Boron-doped crystals compared by distance to the site's neighbours, change in volume per atom and density of states near the Fermi level

Below you'll find distance to the site's neighbours, change in volume per atom and density of states near the Fermi level for 15 boron-doped crystals. These are calculated values (PBE, run in VASP 6.6.1).

```
crystal   crystal structure                     defect  mean distance to neighbours (Å)  change in volume (%)  DOS within 0.4 eV of the Fermi level (states/eV per atom)
Pt3Bi2S2              I2_13  B-doped, cell of 28 atoms                            2.030                -0.096                                                       0.28
HfNbC2                 R-3m  B-doped, cell of 28 atoms                            2.310                 0.674                                                       0.31
YTaC2                  R-3m  B-doped, cell of 28 atoms                            2.423                 0.784                                                       0.21
HfTiC2                 R-3m  B-doped, cell of 28 atoms                            2.304                 0.776                                                       0.18
NbVCN                   R3m  B-doped, cell of 28 atoms                            2.155                 0.492                                                       0.47
LiC6                 P6/mmm  B-doped, cell of 28 atoms                            1.504                 1.512                                                       0.15
TaSiC2                P-4m2  B-doped, cell of 32 atoms                            2.090                 0.912                                                       0.47
TiC               rock salt  B-doped, cell of 54 atoms                            2.214                 0.420                                                       0.17
Hf4C3N                Pm-3m  B-doped, cell of 32 atoms                            2.339                 0.656                                                       0.19
HfTi2N3               P-3m1  B-doped, cell of 24 atoms                            2.213                 1.451                                                       0.37
W2MoC3                P-6m2  B-doped, cell of 24 atoms                            2.227                 0.716                                                       0.24
TiN               rock salt  B-doped, cell of 32 atoms                            2.138                 1.028                                                       0.42
Ta4NbC5                C2/m  B-doped, cell of 30 atoms                            2.265                 0.530                                                       0.33
Ta3CN2                  R32  B-doped, cell of 24 atoms                            2.267                 1.457                                                       0.54
TaC                  P6_3mc  B-doped, cell of 32 atoms                            2.134                 0.613                                                       0.37
```

At the top end for distance to the site's neighbours is B-doped YTaC2 with 2.423 Å. At the bottom is B-doped LiC6 with 1.504 Å. As far as this table goes, the density of states near the Fermi level doesn't follow the distance to the site's neighbours in any consistent way. B-doped Ta4NbC5 and B-doped Ta3CN2 are practically tied on distance to the site's neighbours (2.265 Å vs. 2.267 Å), while the density of states near the Fermi level differs clearly (0.33 states/eV per atom vs. 0.54 states/eV per atom).